Calculated effective electron mass and effective hole mass of crystals of space group R3

Below are 18 crystals of space group R3. Their effective electron mass and effective hole mass come from r2SCAN calculations run in VASP. The crystal structures were relaxed beforehand with PBE, a different method from the one used for these values. The mean atomic mass is read off the formula, so it does not depend on the calculations.

| crystal | electron mass (mₑ) | hole mass (mₑ) | mean atomic mass (u) |
|---|---|---|---|
| HfAg2WS6 | 0.5 | 0.8 | 77.0 |
| ZnPdPb2O6 | 1.7 | 1.7 | 68.2 |
| MgCdPb2O6 | 0.2 | 2.5 | 64.7 |
| YGa2BiO6 | 0.6 | 1.9 | 53.3 |
| HfZn2SnO6 | 0.3 | 4.6 | 52.4 |
| AlGaIn2S6 | 0.1 | 0.7 | 51.9 |
| LaAl2BiO6 | 0.4 | 2.5 | 49.8 |
| NaLiTa2O6 | 0.9 | 2.6 | 48.8 |
| LaY2ScO6 | 0.9 | 1.7 | 45.8 |
| LuAlGa2O6 | 0.3 | 2.1 | 43.7 |
| Ti2AgSbO6 | 1.4 | 1.5 | 42.1 |
| Li2NbBiO6 | 0.7 | 2.1 | 41.2 |
| LuSc2AlO6 | 1.9 | 2.0 | 38.8 |
| Sc2GaInO6 | 0.4 | 1.5 | 37.0 |
| Mg2GeSnO6 | 0.3 | 2.3 | 33.6 |
| Sc2AlInO6 | 0.5 | 1.7 | 32.8 |
| Sc2AlGaO6 | 2.5 | 1.8 | 28.3 |
| Mg2SiGeO6 | 0.4 | 2.2 | 24.5 |

The largest effective hole mass in the set belongs to HfZn2SnO6 at 4.6 mₑ, the smallest to AlGaIn2S6 at 0.7 mₑ. There is no clear connection here between the effective electron mass and the effective hole mass.